I calculated the ionisation energy, electron affinity and band gap of 10 single layers with RPBE+D3, using VASP, and collected the results in the following table. For the geometry, structures that had previously been relaxed with PBE+D3(BJ) were used.

```
crystal      ionisation energy (eV)  electron affinity (eV)  band gap (eV)
BiSb3Te4Se2                   4.896                    4.15           0.75
As2Se3                        5.038                    4.22           0.82
SnSeS                         6.043                    5.03           1.01
Bi2Te3                        5.283                    4.15           1.13
SiGe2P3                       5.576                    3.79           1.79
LiBiCl4                       7.376                    4.34           3.04
ZnCdBr4                       7.001                    3.52           3.48
MgCdBr2Cl2                    7.204                    3.45           3.76
BaSnF4                        5.465                    1.37           4.09
ZnCdCl4                       7.759                    3.49           4.27
```

SnSeS came out with the largest electron affinity, 5.03 eV, and BaSnF4 with the smallest electron affinity, 1.37 eV. When the crystals were compared, those with a larger electron affinity mostly had a smaller band gap. An exception to this was LiBiCl4: its electron affinity (4.34 eV) was larger than that of BiSb3Te4Se2 (4.15 eV), but its band gap (3.04 eV) was larger than that of BiSb3Te4Se2 (0.75 eV). Averaged over the 3 crystals that contain selenium, the electron affinity was 4.47 eV. For the other crystals it was 3.44 eV.